## Table of electron affinity, ionisation energy, mean nearest-neighbour distance and band gap for sheets that contain bromine

The table below lists the electron affinity, ionisation energy, mean nearest-neighbour distance and band gap of 6 sheets that contain bromine, calculated with LDA in SIESTA.

```
crystal           form  electron affinity (eV)  ionisation energy (eV)  mean nearest-neighbour distance (Å)  band gap (eV)
CdNi2Br6  single layer                    5.41                     6.0                                 2.51            0.6
Zn3NiBr8  single layer                    5.38                     6.1                                 2.52            0.7
MnBr2     single layer                    4.71                     5.6                                 2.63            0.9
ZrBrN         2 layers                    4.65                     6.3                                 2.32            1.7
ZnSnBr6   single layer                    5.28                     7.1                                 2.59            1.8
CuBr      single layer                    3.27                     5.3                                 2.46            2.0
```

Sorting the table by electron affinity shows the band gap generally decreasing, with some exceptions. For ZnSnBr6 and MnBr2 the pattern is reversed: ZnSnBr6 has the larger electron affinity (5.28 eV vs 4.71 eV) but the larger band gap (1.8 eV vs 0.9 eV). A near-identical electron affinity, 4.71 eV for MnBr2 and 4.65 eV for ZrBrN, does not bring a similar band gap. The values are 0.9 eV and 1.7 eV.